The following table holds volume per atom and density of 18 crystals of two elements, as computed with PBE in VASP 6.6.1. The column of mean atomic mass comes from the chemical formula alone.

```
crystal           mean atomic mass (u)  volume per atom (Å³)  density (g/cm³)
CuPt (R-3m)                     129.31                  14.0            15.32
ScTa (Pmma)                     112.95                  20.6             9.12
Pt2Te (Pn-3m)                   172.59                  31.9             8.98
LiMo3 (I4/mmm)                   73.70                  15.0             8.16
Zr3W (P6/mmm)                   114.38                  26.8             7.08
NaRh (WC type)                   62.95                  16.6             6.32
Sn4Se3 (I-43d)                  101.68                  26.8             6.29
LiLu (rock salt)                 90.95                  25.5             5.93
MnO2 (Pnnm)                      28.98                   9.5             5.08
Y3B (Cu3Au type)                 69.38                  23.0             5.00
SiSe4 (Cmmm)                     68.79                  23.1             4.96
BeSe2 (I4/mmm)                   55.65                  18.7             4.93
Ca3W (I4/mmm)                    76.02                  28.0             4.50
RbAg4 (Pm-3m)                   103.39                  41.2             4.17
SiB (Pmmm)                       19.45                  12.0             2.70
Al4O (P6/mmm)                    24.79                  18.9             2.18
NaMn (P6/mmm)                    38.96                  30.0             2.15
SiB2 (P-4n2)                     16.57                  13.9             1.98
```

The table shows the density mostly following the mean atomic mass: higher mean atomic mass, higher density. Compare RbAg4 with NaRh: the mean atomic mass of RbAg4 is higher (103.39 u against 62.95 u), and still its density is lower, at 4.17 g/cm³ against 6.32 g/cm³. Although the atoms of RbAg4 are heavier than those of NaRh, RbAg4 has the lower density. The reason is the volume per atom: 41.2 Å³ for RbAg4 against 16.6 Å³ for NaRh. Density is the mean atomic mass divided by that volume. The comparison of Ca3W with MnO2 yields a further exception. Here Ca3W shows the higher mean atomic mass, 76.02 u against 28.98 u for MnO2, and still its density is lower, namely 4.50 g/cm³ rather than 5.08 g/cm³. Ca3W has heavier atoms than MnO2 and still comes out less dense. Its atoms take up 28.0 Å³ each, against 9.5 Å³ in MnO2. Since density is mean atomic mass over volume per atom, the extra room decides the comparison. Among these crystals, CuPt shows the highest density (15.32 g/cm³), while SiB2 shows the lowest (1.98 g/cm³). Averaged over the 3 crystals that contain silicon, the density is 3.21 g/cm³, against 6.35 g/cm³ for the rest.